Results for crystals that contain zinc: density, formation energy and mean nearest-neighbour distance

Calculations with PBEsol, carried out in VASP, gave the density, formation energy and mean nearest-neighbour distance of 10 crystals that contain zinc shown in the table. Unlike the other columns, the mean atomic mass was derived from the chemical formula rather than from the calculations.

```
crystal           structure  density (g/cm³)  mean atomic mass (u)  formation energy (eV/atom)  mean nearest-neighbour distance (Å)
MgZn3Si2Ge2O12           P1              4.5                    31                      -2.122                                 1.75
ZnSn3O4                 P-1              5.9                    61                      -1.290                                 2.09
TaZn2BAs4               I-4              6.3                    78                       0.113                                 2.23
ZnCu2SnSeS3              P1              5.0                    61                      -0.454                                 2.32
Zn3Cd2Se4S              R3m              5.3                    77                      -0.625                                 2.44
MgZn5Hg2Te4S4            P1              5.7                    87                      -0.484                                 2.45
MnZn3                P4/mmm              8.0                    63                      -0.027                                 2.62
MgZnPd                 Imma              6.8                    65                      -0.529                                 2.65
ZnAu2           cubic Laves             13.9                   153                       0.123                                 2.84
ZnPb3Se4              Pm-3m              7.9                   125                      -0.400                                 2.97
```

The formation energy ranged from -2.122 eV/atom for MgZn3Si2Ge2O12 to 0.123 eV/atom for ZnAu2. A tendency was seen for the density to be higher in crystals with a higher formation energy. An exception was ZnCu2SnSeS3, whose formation energy of -0.454 eV/atom exceeded the -1.290 eV/atom of ZnSn3O4, while its density of 5.0 g/cm³ was lower than the 5.9 g/cm³ of ZnSn3O4. A further exception was found for TaZn2BAs4 and ZnPb3Se4. Although the formation energy of TaZn2BAs4 was higher (0.113 eV/atom vs. -0.400 eV/atom), its density of 6.3 g/cm³ was lower than the 7.9 g/cm³ of ZnPb3Se4. Grouping the crystals showed that the 3 that contain magnesium had an average formation energy of -1.045 eV/atom, while the remaining ones had an average of -0.366 eV/atom.